Listed below are 9 crystals that contain phosphorus together with their formation energy, volume per atom and net spin moment per atom. All values were obtained from PBE calculations performed in VASP.

```
crystal               formation energy (eV/atom)  volume per atom (Å³)  net moment per atom (μB)
Fe12As3P4 (P-6)                           -0.287                 11.64                      0.73
Mn4Al13P4 (F-43m)                         -0.238                 14.73                      0.24
Mn4CoB2P (I4/mcm)                         -0.442                  9.80                      1.15
Ni3SnAs2P5 (P2_1/m)                       -0.141                 17.26                      0.00
Ti2Co12P7 (P-6)                           -0.732                 11.27                      0.27
InCoAu2P7 (P2_1/m)                        -0.101                 18.53                      0.00
BaV4P4 (Cmce)                              0.013                 17.89                      0.00
Hf9MnRe3P (P6_3/mmc)                      -0.434                 19.05                      0.05
Mn3Co20P6 (Fm-3m)                         -0.291                 11.39                      1.04
```

As a tendency, the net spin moment per atom is smaller for crystals whose volume per atom is larger. One case that departs from this is Hf9MnRe3P, whose volume per atom of 19.05 Å³ exceeds the 17.26 Å³ of Ni3SnAs2P5, while its net spin moment per atom of 0.05 μB is larger than the 0.00 μB of Ni3SnAs2P5. Ti2Co12P7 and Mn3Co20P6 differ little in the volume per atom, at 11.27 Å³ and 11.39 Å³, but their net spin moment per atom, 0.27 μB and 1.04 μB, is distinctly different. The 4 crystals that contain manganese have a mean net spin moment per atom of 0.62 μB, compared with 0.20 μB for the others. As is usual for PBE, the volumes here are expected to be slightly larger than measured, and the densities slightly lower.